Calculated maximum atomic spin moment, formation energy and density are given for 7 crystals of four elements. The calculations used PBE and were run in SIESTA 5.4.2.

```
crystal            max. spin moment of an atom (μB)  formation energy (eV/atom)  density (g/cm³)
MnCoNiGe (F-43m)                              3.314                     -0.1913              8.3
MnCoIrSi (F-43m)                              3.240                     -0.4677             11.0
Li3Ni3CuO8 (R-3m)                             0.734                     -1.1304              4.6
Ba2NbRuO6 (Fm-3m)                             0.744                     -2.6174              6.9
HfTiV2O8 (Cm)                                 1.049                     -2.8179              5.1
Rb2TiAgF6 (Fm-3m)                             0.880                     -2.8364              4.2
La2CrAlO6 (R-3)                               2.591                     -3.1136              6.5
```

In general, the maximum atomic spin moment is larger where the density is higher. The relation is a tendency, not a rule. Ba2NbRuO6 and HfTiV2O8 do not follow this tendency. Ba2NbRuO6 has the higher density (6.9 g/cm³ against 5.1 g/cm³), but its maximum atomic spin moment (0.744 μB) is smaller than that of HfTiV2O8 (1.049 μB). The 4 crystals that contain oxygen have a mean density of 5.8 g/cm³. For the others the mean is 7.8 g/cm³. Of the crystals listed, MnCoIrSi has the highest density, at 11.0 g/cm³, and Rb2TiAgF6 the lowest, at 4.2 g/cm³.

PBE usually gives volumes slightly larger than measured, and hence densities slightly too low. Calculations of this type do not show that all of these crystals can be made. Some have not been made and exist only on paper.